Results for crystals of space group P3m1 that contain carbon: maximum zone-centre phonon frequency without LO shift and density of states near the Fermi level

Listed below are 7 crystals of space group P3m1 that contain carbon together with their maximum zone-centre phonon frequency without LO shift and density of states near the Fermi level, as calculated with r2SCAN using VASP.

```
crystal  max. phonon at Γ, no LO shift (cm⁻¹)  DOS within 0.2 eV of the Fermi level (states/eV per atom)
MoSi3C4                                   843                                                      0.217
WSi3C4                                    843                                                      0.261
Si2GeC                                    720                                                      0.184
TiWC                                      677                                                      0.243
HfWC                                      651                                                      0.244
TiTaC                                     626                                                      0.883
Ge3C                                      621                                                      0.134
```

The maximum zone-centre phonon frequency without LO shift and the density of states near the Fermi level show no clear relation in this table. The density of states near the Fermi level of TiTaC is 0.883 states/eV per atom and that of Ge3C is 0.134 states/eV per atom, a clear difference, even though their maximum zone-centre phonon frequency without LO shift is nearly equal at 626 cm⁻¹ and 621 cm⁻¹. Among these crystals, TiTaC has the highest density of states near the Fermi level, at 0.883 states/eV per atom, and Ge3C the lowest, at 0.134 states/eV per atom.